Crystals of four elements: formation energy and mean nearest-neighbour distance

The table lists the calculated formation energy and mean nearest-neighbour distance of 14 crystals of four elements, obtained with PET-OMat-S in UPET. Mean atomic masses derive from the formulas, not from the calculations.

```
crystal     structure  mean atomic mass (u)  formation energy (eV/atom)  mean nearest-neighbour distance (Å)
TiMoSiC           R3m                    46                     −0.4426                                2.252
Y2ScAlN4         R-3m                    38                     −1.5552                                2.277
YScInN3         P-3m1                    48                     −1.1343                                2.340
AlGa2InSb4         Cm                    96                     −0.1242                                2.710
AlGa4InP6          Cm                    51                     −0.4052                                2.394
NaSc3HgSb4      P-43m                    94                     −0.2887                                2.914
AlIn3P2N2          Cm                    58                     −0.1815                                2.183
TaCoRhRu         Pmmm                   111                     −0.3233                                2.683
LiAl2AgPd4       R-3m                    74                     −0.6658                                2.594
Fe4CoNi2Pt       P4mm                    74                     −0.0175                                2.487
VMo2Si5Ge        I4mm                    51                     −0.4012                                2.591
Hf2TiNb2N5        R3m                    66                     −1.4701                                2.197
YSc3Al2N6          C2                    30                     −1.5484                                2.139
Al2GaInSe4       I222                    69                     −0.4750                                2.608
```

In most cases the mean nearest-neighbour distance is larger where the mean atomic mass is higher. AlIn3P2N2 departs from this: its mean atomic mass is higher than that of Y2ScAlN4 (58 u against 38 u), yet its mean nearest-neighbour distance is smaller (2.183 Å against 2.277 Å). A second deviation occurs between Hf2TiNb2N5 and YScInN3, where the higher mean atomic mass belongs to Hf2TiNb2N5 (66 u against 48 u) but the mean nearest-neighbour distance of Hf2TiNb2N5, 2.197 Å, is smaller than that of YScInN3, 2.340 Å. YSc3Al2N6 has the smallest mean nearest-neighbour distance (2.139 Å), and NaSc3HgSb4 the largest (2.914 Å).

Whether each of these crystals can be made is not shown by such calculations. Some of them exist only on paper.